I used the unnamed code with PBEsol to calculate the bulk modulus, volume per atom and density of the 10 crystals that contain gallium in this table. The mean atomic mass needs no calculation beyond the formula itself.

<table>
<tr><th>crystal</th><th>bulk modulus (GPa)</th><th>volume per atom (Å³)</th><th>density (g/cm³)</th><th>mean atomic mass (u)</th></tr>
<tr><td>AlGaInN3 (P3m1)</td><td>169.0</td><td>12.4</td><td>5.7</td><td>42.26</td></tr>
<tr><td>ZnGaCuIr (I-4m2)</td><td>188.4</td><td>13.1</td><td>12.3</td><td>97.72</td></tr>
<tr><td>TiGa2Ag (I-4m2)</td><td>113.8</td><td>15.9</td><td>7.7</td><td>73.80</td></tr>
<tr><td>Ba3GaO5 (I4/mcm)</td><td>76.2</td><td>16.7</td><td>6.2</td><td>62.41</td></tr>
<tr><td>GaAg6Sb (Pmm2)</td><td>102.9</td><td>17.6</td><td>9.9</td><td>104.84</td></tr>
<tr><td>GaInCu2Se4 (I-42m)</td><td>67.3</td><td>22.7</td><td>5.7</td><td>78.44</td></tr>
<tr><td>ScAl2Ga3As6 (P31m)</td><td>67.0</td><td>23.6</td><td>4.4</td><td>63.14</td></tr>
<tr><td>Al2Ga4Sb3P3 (Pm)</td><td>64.3</td><td>24.3</td><td>4.5</td><td>65.92</td></tr>
<tr><td>Ga3SbAs2 (P3m1)</td><td>61.3</td><td>24.6</td><td>5.4</td><td>80.13</td></tr>
<tr><td>GaIn3Sb4 (Amm2)</td><td>44.3</td><td>33.1</td><td>5.7</td><td>112.65</td></tr>
</table>

As a rule in this table, a higher density goes together with a higher bulk modulus. I note GaIn3Sb4 against ScAl2Ga3As6 as an exception: the density is 5.7 g/cm³ vs. 4.4 g/cm³, so the density of GaIn3Sb4 is higher, while its bulk modulus, 44.3 GPa, is lower than the 67.0 GPa I get for ScAl2Ga3As6. Mean density: 4.9 g/cm³ for the 3 crystals that contain aluminium, 7.6 g/cm³ for the others.